## Table of ionisation energy, band gap and electron affinity for films that contain silicon

We calculated the ionisation energy, band gap and electron affinity of 9 films that contain silicon with HSE06@PBE, using GPAW, and collected the results in this table. The crystal structures were relaxed with PBE before these calculations.

| crystal | crystal structure | film | ionisation energy (eV) | band gap (eV) | electron affinity (eV) |
|---|---|---|---|---|---|
| SiSnSeO3(100) | – | 9 Å, Se at the surface | 5.5 | 0.901 | 4.6 |
| LaNbSi2O8(100) | I-4m2 | 3.5 Å | 7.9 | 3.410 | 4.5 |
| ZnSiP2(110) | I-42d | 17.2 Å | 6.0 | 1.624 | 4.4 |
| ZrSiO4(110) | F-43m | 8.8 Å | 7.1 | 2.783 | 4.4 |
| SiO2(001) | rutile | 6.7 Å | 8.4 | 4.289 | 4.1 |
| MgSiSb2(010) | Pna2_1 | 9.0 Å | 5.2 | 1.308 | 3.9 |
| SiGeN2O(100) | P2_1 | 19.3 Å | 7.8 | 4.304 | 3.5 |
| Si5Ge(100) | Imm2 | 7.8 Å, H-capped | 5.1 | 1.900 | 3.2 |
| LiSi2N3(110) | Cmc2_1 | 9.2 Å | 6.4 | 4.938 | 1.5 |

The ionisation energy ranges from 5.1 eV for Si5Ge(100) up to 8.4 eV for SiO2(001). Crystals with a larger band gap tend to have a higher ionisation energy as well.

Compare LiSi2N3(110) with LaNbSi2O8(100). Although the band gap of LiSi2N3(110) is larger (4.938 eV against 3.410 eV), its ionisation energy is lower, at 6.4 eV against 7.9 eV. Si5Ge(100) breaks the pattern too when set against SiSnSeO3(100). Its band gap is larger (1.900 eV compared with 0.901 eV), but the ionisation energy of Si5Ge(100) (5.1 eV) is lower than that of SiSnSeO3(100) (5.5 eV). The 5 crystals that contain oxygen have a mean ionisation energy of 7.3 eV, the others one of 5.7 eV.